The band gaps of crystals that contain indium

Using VASP 6.6.1 with r2SCAN+D3(BJ), the band gaps were calculated for 8 crystals that contain indium, and the table below gives the values. Derived from the formula alone, the mean atomic mass is not a calculated result.

| crystal | structure | band gap (eV) | mean atomic mass (u) |
|---|---|---|---|
| InAuSb2 | P3m1 | 0.00 | 138.8 |
| In2TeSe | P1 | 0.89 | 109.1 |
| In2Se3 | Pnma | 1.25 | 93.3 |
| GaInSe2 | P-6m2 | 1.01 | 85.6 |
| Ga6In2Se5S3 | P3m1 | 1.13 | 71.2 |
| AlIn3N4 | P-43m | 0.90 | 53.4 |
| InB3P2N2 | P2_1/m | 0.00 | 29.7 |
| InB7N8 | Cm | 0.00 | 18.9 |

For In2TeSe, the band gap is 0.89 eV and the mean atomic mass is 109.1 u. For AlIn3N4, the band gap is nearly the same at 0.90 eV, while the mean atomic mass is clearly different at 53.4 u. Here, band gap and mean atomic mass vary without any clear connection between them. A mean band gap of 1.07 eV is found for the 4 crystals that contain selenium, compared with 0.23 eV for the others.